For 9 crystals that contain gallium, the heat capacity at 300 K and estimated Vickers hardness listed here were calculated with PET-OMAD-S, using UPET.

| crystal | structure | isobaric heat capacity at 300 K (J/(K·mol of atoms)) | estimated Vickers hardness (GPa) |
|---|---|---|---|
| GaAs | zinc blende | 23.44 | 5.7 |
| Al2GaSb2P | Cm | 22.60 | 4.7 |
| GaAl3As4 | R3m | 22.52 | 5.5 |
| GaP | P4_2/mnm | 22.17 | 5.3 |
| Al2GaAsP2 | I-4m2 | 21.67 | 6.1 |
| Al2GaP3 | I-4m2 | 21.17 | 6.5 |
| GaBP2 | P3m1 | 19.35 | 9.9 |
| GaN | P4_2/mnm | 18.09 | 12.6 |
| GaAlN2 | R3m | 16.70 | 16.2 |

Crystals with a higher estimated Vickers hardness mostly have a lower heat capacity at 300 K. An exception appears with GaAs and GaP. Although GaAs has the higher estimated Vickers hardness (5.7 GPa against 5.3 GPa), its heat capacity at 300 K of 23.44 J/(K·mol of atoms) is higher than the 22.17 J/(K·mol of atoms) of GaP. On average, the estimated Vickers hardness is 6.5 GPa for the 5 crystals that contain phosphorus, against 10.0 GPa for the rest.